Density, elastic constant C33 and elastic constant C11 of crystals of space group P4/mmm: calculated values

This table contains 17 crystals of space group P4/mmm. Their density, elastic constant C33 and elastic constant C11 were computed in LAMMPS with EAM.

| crystal | density (g/cm³) | C33 (GPa) | C11 (GPa) |
|---|---|---|---|
| Ta2Al5Cu | 7.2 | 123.84 | 152 |
| Fe4CoNi2Cu | 8.4 | 158.19 | 242 |
| Fe2CoNi5 | 8.7 | 199.34 | 285 |
| Fe2Co2NiPd | 9.2 | 180.22 | 190 |
| FeNi6Pd | 9.3 | 195.99 | 209 |
| CoMo3 | 9.7 | 347.72 | 329 |
| Fe2CoPd5 | 10.7 | 232.36 | 289 |
| Fe4Ni3Pt | 10.7 | 175.01 | 175 |
| Fe7Pd6Pt | 10.9 | 202.34 | 275 |
| FePd3 | 11.1 | 209.17 | 281 |
| Ni9PdPt2 | 12.2 | 246.12 | 249 |
| Fe2PdPt | 13.2 | 199.34 | 256 |
| Ta4WMo5 | 13.9 | 344.62 | 346 |
| FeCo2Pt3 | 16.3 | 243.70 | 337 |
| FeCo6Pt7 | 16.4 | 253.78 | 342 |
| Fe2CoPt5 | 17.7 | 299.38 | 363 |
| NiPt2W | 18.1 | 291.07 | 232 |

Crystals with a higher elastic constant C11 tend to have a higher elastic constant C33 as well. Against the trend, a higher elastic constant C11 is found for Fe2CoNi5 than for NiPt2W (285 GPa and 232 GPa), whereas the elastic constant C33 of Fe2CoNi5 is lower: 199.34 GPa, compared with 291.07 GPa.